Films that contain oxygen: minimum direct gap, electron affinity and ionisation energy

The table lists the minimum direct gap, electron affinity and ionisation energy of 13 films that contain oxygen, all calculated with optB86b-vdW in VASP 6.6.1. Structures used here come from an earlier relaxation with PBEsol.

| crystal | crystal structure | film | minimum direct gap (eV) | electron affinity (eV) | ionisation energy (eV) |
|---|---|---|---|---|---|
| CuScO2(11-20) | P6_3/mmc | 8.0 Å | 2.123 | 2.3 | 4.4 |
| ZrSiO4(101) | I4_1/a | 12.9 Å | 3.622 | 2.5 | 6.0 |
| Ga2O3(0001) | R-3c | 4.5 Å | 2.381 | 4.0 | 6.4 |
| YNbO4(100) | P2_1 | 15.3 Å | 2.618 | 4.4 | 7.0 |
| TiO2(100) | P4_2/mnm | 4.6 Å | 3.276 | 4.9 | 8.2 |
| TaAgO3(11-20) | R-3c | 11.0 Å | 2.015 | 3.9 | 5.8 |
| Mg3Ge2O5(001) | – | 10 Å, Ge at the surface | 2.623 | 3.4 | 5.2 |
| NbInO4(001) | P2/c | 5.1 Å | 2.885 | 4.4 | 7.1 |
| YVO4(100) | I4_1/amd | 10.7 Å | 2.962 | 4.7 | 7.4 |
| NaAlO2(11-20) | R-3m | 4.3 Å | 2.222 | 2.6 | 4.9 |
| Sr2SO3(100) | – | 10 Å, S at the surface | 1.801 | 3.5 | 5.3 |
| SrO2(100) | – | 10 Å, O at the surface | 2.228 | 2.0 | 4.2 |
| Ba2SO(11-20) | R-3m | 8.3 Å | 2.003 | 2.0 | 4.0 |

Of all entries, ZrSiO4(101) shows the largest minimum direct gap and Sr2SO3(100) the smallest, with 3.622 eV and 1.801 eV respectively. Crystals with a higher ionisation energy mostly have a larger minimum direct gap as well.

With an ionisation energy of 5.3 eV, Sr2SO3(100) exceeds SrO2(100) (4.2 eV) in this respect, yet the minimum direct gap of Sr2SO3(100), 1.801 eV, is smaller than that of SrO2(100), 2.228 eV. Nearly equal in ionisation energy, at 5.2 eV and 5.3 eV, Mg3Ge2O5(001) and Sr2SO3(100) still differ clearly in minimum direct gap, at 2.623 eV and 1.801 eV.